Below are 8 crystals of the NiAs type. For each one the lattice parameter a and Fermi velocity were calculated with PBEsol, using VASP.

```
crystal,a (Å),mean Fermi velocity (×10⁵ m/s)
NiAg,2.69,2.963
TcN,2.77,5.815
CoSi,3.34,5.429
LuSe,3.75,4.272
LiAu,3.94,8.203
SnSe,4.06,6.433
MgAu,4.19,10.245
SnTe,4.32,6.666
```

Of all the crystals, MgAu has the highest Fermi velocity. It is 10.245 ×10⁵ m/s. At the other end stands NiAg, with 2.963 ×10⁵ m/s. As a rule, the lattice parameter a is larger in the crystals whose Fermi velocity is higher. The rule is not strict. The trend has exceptions. One is TcN. Its Fermi velocity is 5.815 ×10⁵ m/s, above the 4.272 ×10⁵ m/s of LuSe. But its lattice parameter a, 2.77 Å, is smaller than the 3.75 Å of LuSe.